Poisson's ratio and bulk modulus of crystals that contain barium

Calculation setup: PBE, code unnamed. The table gives Poisson's ratio and bulk modulus for 9 crystals that contain barium.

```
crystal                    Poisson's ratio  bulk modulus (GPa)
KBa4Bi3O (I4/mcm)                   0.2284               22.77
BaSr2Ti3O9 (P-3m1)                  0.2368              167.77
Ba3Zr2SnO9 (Cmmm)                   0.2435              145.11
BaZrO3 (cubic perovskite)           0.2452              149.65
BaSrHfTiO6 (Pmmm)                   0.2462              160.94
Ba2Hf2S5O (I4/mmm)                  0.2532               83.01
Ba2ZrNbO6 (P4/mmm)                  0.2627              158.09
BaTaO3 (cubic perovskite)           0.2787              178.35
BaO (rock salt)                     0.2823               69.21
```

There is no discernible trend of bulk modulus with Poisson's ratio among these entries. Of all entries, BaO has the highest Poisson's ratio, at 0.2823. KBa4Bi3O has the lowest, at 0.2284.